Here I have collected substitution energy and distance to the site's neighbours for 11 point defects in crystals that contain sulfur. All values were calculated with PBE, using the unnamed plane-wave code.

```
crystal     crystal structure                                                               defect  substitution energy (eV)  mean distance to neighbours (Å)
ZnSiCS                    R3m                                            N-doped, cell of 28 atoms                      -1.9                           1.6609
Al2CS                     R3m  N-doped, −3.6% biaxial strain in the (0001) plane, cell of 28 atoms                      -1.9                           1.9450
In2CS                     R3m                                           Ga-doped, cell of 52 atoms                      -0.5                           1.9652
ZrHf2Se4S2                  –                                    Sc-doped, sheet, cell of 27 atoms                       0.2                           2.6875
Pb5Se3S2                 C2/m                                           Al-doped, cell of 30 atoms                       0.3                           2.6711
Mo6SnS8                   R-3                                           Br-doped, cell of 30 atoms                       0.4                           2.5768
MgZn3Hg2S6                 Cm                                           Cd-doped, cell of 24 atoms                       0.4                           2.5319
HfPtSe2S2                Imm2                                           Ta-doped, cell of 24 atoms                       1.5                           2.5563
Pb4SeS3                  R-3m                                           As-doped, cell of 32 atoms                       1.7                           2.9863
Bi4Te3S3                    –                                     P-doped, sheet, cell of 20 atoms                       1.8                           2.7418
Cd2SeS                     Pm                                           Bi-doped, cell of 32 atoms                       2.5                           2.8546
```

Broadly, a larger distance to the site's neighbours comes with a higher substitution energy in this table, although the pattern is not strict. Compare Sc-doped ZrHf2Se4S2 and Ta-doped HfPtSe2S2: distance to the site's neighbours 2.6875 Å and 2.5563 Å, substitution energy 0.2 eV and 1.5 eV. Here the crystal with the larger distance to the site's neighbours has the lower substitution energy, against the trend. Averaged over the 3 crystals that contain carbon, the substitution energy is -1.4 eV. For the rest it is 1.1 eV.